**Fermi velocity and density of states near the Fermi level across crystals of space group P4/mmm**

The rows hold 10 crystals of space group P4/mmm. Their Fermi velocity and density of states near the Fermi level are calculated values, obtained with PBEsol in FLEUR. The structures were relaxed beforehand with PBE. Mean atomic mass comes from the formula alone, not from the calculations.

```
crystal,mean Fermi velocity (×10⁵ m/s),DOS within 0.2 eV of the Fermi level (states/eV per atom),mean atomic mass (u)
Al2NiCu,8.8,0.237,44
Ti2NiRu,2.9,1.029,64
TaNbB2,5.4,0.206,74
TaNbC2,8.5,0.338,74
NiRuGe2,4.0,0.553,76
Fe2PdPt,4.7,0.661,103
HfWSi2,3.8,0.624,105
Zr2CuOs,3.3,0.805,109
HgSnTeSe,6.3,0.402,131
LaZnPt2,6.2,0.407,149
```

The highest Fermi velocity belongs to Al2NiCu (8.8 ×10⁵ m/s), and the lowest Fermi velocity to Ti2NiRu (2.9 ×10⁵ m/s). Where the density of states near the Fermi level is higher, the Fermi velocity is mostly lower. Compare TaNbC2 with TaNbB2. The density of states near the Fermi level is 0.338 states/eV per atom for TaNbC2 and 0.206 states/eV per atom for TaNbB2. The Fermi velocity is 8.5 ×10⁵ m/s and 5.4 ×10⁵ m/s. So TaNbC2 has the higher density of states near the Fermi level and yet the higher Fermi velocity.